For 14 crystals of space group P-3m1, the table gives the minimum direct gaps as calculated with revPBE in GPAW. The structures entering these calculations are those obtained earlier by relaxation with PBEsol. The mean atomic mass is not a result of the calculations but follows directly from the formula.

```
crystal	minimum direct gap (eV)	mean atomic mass (u)
Pb3SeS2	0.4	127
MgHfCu2O4	0.4	49
GaIn3Cu4O8	0.8	50
Ga2InN3	1.4	49
Mg3Te2Se	1.6	68
Rb2CuSbCl6	1.9	57
ScIn2BiO6	2.2	58
Mg2ZnS3	2.3	35
LaSc2BiO6	2.3	53
YIn2BiO6	2.4	62
LuGa2BiO6	2.4	62
LaIn2BiO6	2.6	67
LuScGa2O6	2.9	46
LaYSc2O6	3.4	41
```

Along ScIn2BiO6 2.2 eV, YIn2BiO6 2.4 eV, LaIn2BiO6 2.6 eV, where a single element moves down its group, the minimum direct gap grows at every step. In this table, the minimum direct gap and the mean atomic mass are not related in any clear way. Whether every one of these crystals can actually be made is not settled by such calculations. Some are known only on paper.